# Crystals of space group P2_1/m: band gap, formation energy and mean nearest-neighbour distance

I computed band gap, formation energy and mean nearest-neighbour distance for 7 crystals of space group P2_1/m with PBE+D3(BJ), using VASP. The results are in the table.

| crystal | band gap (eV) | formation energy (eV/atom) | mean nearest-neighbour distance (Å) |
|---|---|---|---|
| TiS3 | 0.24 | -1.14 | 2.2475 |
| Tl4O3 | 0.68 | -0.67 | 2.3838 |
| W2SeS3 | 0.83 | -0.85 | 2.4274 |
| Pt2Se3S | 0.00 | -0.40 | 2.4607 |
| SbAsS2I2 | 0.93 | -0.45 | 2.6093 |
| ScSbTe2Se | 0.62 | -0.79 | 2.7765 |
| MoSnTe4 | 0.00 | -0.08 | 2.8251 |

Crystals with a higher formation energy mostly have a larger mean nearest-neighbour distance too. Pt2Se3S and ScSbTe2Se go against this. Pt2Se3S has the higher formation energy (-0.40 eV/atom against -0.79 eV/atom), yet its mean nearest-neighbour distance is smaller: 2.4607 Å against 2.7765 Å. The mean nearest-neighbour distance is largest for MoSnTe4, with 2.8251 Å, and smallest for TiS3, with 2.2475 Å.